Here we compare 13 films with (100) faces that contain tin. For each one the table gives the ionisation energy, band gap and electron affinity. The values come from r2SCAN calculations in VASP.

| crystal | crystal structure | film | ionisation energy (eV) | band gap (eV) | electron affinity (eV) |
|---|---|---|---|---|---|
| SnSiO4(100) | P-42_1m | 4.5 Å | 8.3 | 3.368 | 5.0 |
| Sr2HfSnO6(100) | I4/m | 8.5 Å | 6.2 | 3.027 | 3.2 |
| Sr2TiSnO6(100) | P4/mbm | 8.5 Å | 6.4 | 2.779 | 3.7 |
| Si2Ge3Sn(100) | Pmn2_1 | 4.0 Å, H-capped | 5.1 | 2.281 | 2.9 |
| Ba2SnPbO6(100) | I4/m | 5.9 Å | 5.4 | 1.487 | 4.0 |
| Si3GeSn2(100) | Imm2 | 4.1 Å, H-capped | 4.9 | 1.480 | 3.4 |
| Sn4PbSe5(100) | I4/mmm | 4.2 Å | 4.9 | 1.428 | 3.5 |
| Si3Sn(100) | Pmn2_1 | 10.1 Å, H-capped | 4.8 | 1.208 | 3.6 |
| BeCdSn2P4(100) | I-4 | 11.3 Å | 5.1 | 1.106 | 4.0 |
| Ge2Sn(100) | C2/m | 6.3 Å, H-capped | 4.8 | 1.039 | 3.7 |
| SnPbTeS(100) | Pmmn | 8.7 Å | 4.3 | 0.669 | 3.6 |
| Cu2SnTe3(100) | Imm2 | 4.3 Å | 4.7 | 0.466 | 4.2 |
| IrSnSe(100) | P2_1/c | 11.8 Å | 4.3 | 0.285 | 4.0 |

As a rule, a higher ionisation energy comes with a larger band gap. The rule is a tendency, not a law. Si3GeSn2(100) has an ionisation energy of 4.9 eV and a band gap of 1.480 eV. BeCdSn2P4(100) has a higher ionisation energy, 5.1 eV. Its band gap, 1.106 eV, is nonetheless smaller. This pair goes against the trend.

IrSnSe(100) shows the smallest band gap, 0.285 eV. SnSiO4(100) shows the largest, 3.368 eV. Group the crystals. Those that contain oxygen (4 of them) average 2.665 eV in band gap. The remaining ones average 1.107 eV.